With PBEsol in VASP, the gap between filled and empty levels and substitution energy were calculated for 9 barium-doped crystals that contain oxygen. The table collects the results.

| crystal | crystal structure | defect | gap between filled and empty levels (eV) | substitution energy (eV) |
|---|---|---|---|---|
| Sr2ZrSnO6 | I4/m | Ba-doped, cell of 30 atoms | 4.05 | 0.2 |
| ZrO2 | P4_2/nmc | Ba-doped, cell of 48 atoms | 3.73 | 6.3 |
| MgO2 | Pa-3 | Ba-doped, cell of 48 atoms | 3.28 | 1.5 |
| ZrTi2Pb3O9 | Pm | Ba-doped, cell of 30 atoms | 2.11 | -4.2 |
| SrTiO3 | cubic perovskite | Ba-doped, cell of 40 atoms | 1.80 | 0.2 |
| LaCrO3 | R-3c | Ba-doped, cell of 40 atoms | 0.00 | 1.9 |
| K2ZrO3 | Pnma | Ba-doped, cell of 24 atoms | 0.00 | 0.2 |
| NaLaScNbO6 | C2/m | Ba-doped, cell of 40 atoms | 0.00 | 3.9 |
| KLaTi2O6 | P4/mmm | Ba-doped, cell of 40 atoms | 0.00 | 3.8 |

Knowing the gap between filled and empty levels of a crystal here says little about its substitution energy. The 3 crystals that contain lanthanum have a mean gap between filled and empty levels of 0.00 eV. For the others, the mean is 2.50 eV.

Neutral defects only are considered here. Their energies count atoms as exchanged with the pure elements.